### Fermi velocity and c-axis Drude plasma energy of crystals of space group P3m1

The table below gives the Fermi velocity and c-axis Drude plasma energy of 9 crystals of space group P3m1. All values come from r2SCAN calculations carried out in the unnamed plane-wave code.

```
crystal	mean Fermi velocity (×10⁵ m/s)	c-axis Drude plasma energy (eV)
TiAl2Rh	2.2	3.20
AlCuIr	6.0	5.07
RuMoSiC	3.1	3.11
WMoSiGe	4.3	4.26
AlCuAg2	9.0	7.02
TaWGe	5.5	5.06
AlRu	3.8	3.22
WSiC2	4.8	3.88
AlWAsC	6.4	8.72
```

The table shows a general tendency for the c-axis Drude plasma energy to rise as the Fermi velocity rises. One exception concerns RuMoSiC and TiAl2Rh: RuMoSiC has the higher Fermi velocity, 3.1 ×10⁵ m/s compared with 2.2 ×10⁵ m/s, but its c-axis Drude plasma energy, 3.11 eV, is lower than the 3.20 eV of TiAl2Rh.

AlWAsC shows the highest c-axis Drude plasma energy in the table (8.72 eV), while RuMoSiC shows the lowest (3.11 eV). The 3 crystals that contain silicon have a mean c-axis Drude plasma energy of 3.75 eV, the others one of 5.38 eV.